Computed Poisson's ratio and longitudinal speed of sound for a set of crystals of space group Cm

The table below lists the Poisson's ratio and longitudinal speed of sound of 10 crystals of space group Cm, calculated with MACE-MPA-0 in MACE.

| crystal | Poisson's ratio | longitudinal speed of sound (km/s) |
|---|---|---|
| Cu2HgSnSeS3 | 0.345 | 3.80 |
| Zn3HgSe2S2 | 0.324 | 3.95 |
| Si3Ge3Sn2 | 0.304 | 4.79 |
| Si4GeSn | 0.298 | 5.31 |
| Ta3AsP2 | 0.246 | 5.66 |
| ScGa2N3 | 0.297 | 6.50 |
| TaW2Si5Ge | 0.231 | 6.77 |
| Zr2HfMoN4 | 0.312 | 6.81 |
| NbW2Si5Ge | 0.229 | 7.13 |
| VW2Si5Ge | 0.233 | 7.17 |

In terms of longitudinal speed of sound, the extremes are VW2Si5Ge (7.17 km/s) and Cu2HgSnSeS3 (3.80 km/s). Sorting the table by Poisson's ratio shows the longitudinal speed of sound generally decreasing, with some exceptions.

The tendency does not hold for Zr2HfMoN4 and Ta3AsP2. The Poisson's ratio is 0.312 for Zr2HfMoN4 and 0.246 for Ta3AsP2, while the longitudinal speed of sound is 6.81 km/s and 5.66 km/s respectively, so the longitudinal speed of sound of Zr2HfMoN4 is higher. A steady fall in the longitudinal speed of sound is seen when a single element is taken down its group: VW2Si5Ge 7.17 km/s, NbW2Si5Ge 7.13 km/s, TaW2Si5Ge 6.77 km/s.